The data cover 6 films that contain zinc. For each one the table gives the band gap and electron affinity. We calculated them with AM05, using SIESTA. The crystal structures were relaxed with PBE before these calculations.

| crystal | crystal structure | film | band gap (eV) | electron affinity (eV) |
|---|---|---|---|---|
| ZnSiO3(100) | C2/m | 11.8 Å | 1.3 | 4.929 |
| MgZnO2(100) | C2/m | 19.3 Å | 2.3 | 2.629 |
| ZnCd2Te3(11-20) | P3m1 | 9.1 Å | 1.6 | 3.673 |
| ZnSe(110) | zinc blende | 6.1 Å | 2.2 | 3.584 |
| CdZnS2(11-20) | P3m1 | 4.0 Å | 3.0 | 3.322 |
| Zn4HgTeSe4(100) | Imm2 | 8.4 Å | 1.4 | 4.073 |

The largest band gap belongs to CdZnS2(11-20) (3.0 eV). The smallest band gap belongs to ZnSiO3(100) (1.3 eV). In most cases, the electron affinity is smaller where the band gap is larger. This is a tendency, not a rule. The trend does not hold for CdZnS2(11-20) and MgZnO2(100). Band gap: 3.0 eV for CdZnS2(11-20), 2.3 eV for MgZnO2(100). Electron affinity: 3.322 eV for CdZnS2(11-20), 2.629 eV for MgZnO2(100). So CdZnS2(11-20) has the larger band gap, but its electron affinity is larger.